## Calculated formation energy, band gap and density of crystals of space group R-3m

The table contains 10 crystals of space group R-3m. For each crystal it shows the formation energy, band gap and density, calculated with HSE06 in VASP.

```
crystal,formation energy (eV/atom),band gap (eV),density (g/cm³)
KN3,-0.11,5.389,1.61
NaN3,-0.06,5.456,1.81
Li4BrN,-0.85,2.792,2.50
Li4IN,-0.70,2.670,3.03
Sc4Cu3AgO8,-2.53,3.591,4.79
KGaO2,-1.75,4.926,4.80
GaHO2,-0.64,2.526,5.52
ZnGeN2,0.15,2.149,7.29
ZnSnN2,0.24,1.972,7.89
SrGe2PbO6,-1.83,1.488,8.00
```

Knowing the formation energy of a crystal in this table does not tell us much about its band gap. For the 4 crystals that contain oxygen, the mean formation energy is -1.69 eV/atom, compared with -0.22 eV/atom for the others. The highest formation energy in the table belongs to ZnSnN2 (0.24 eV/atom), and the lowest to Sc4Cu3AgO8 (-2.53 eV/atom).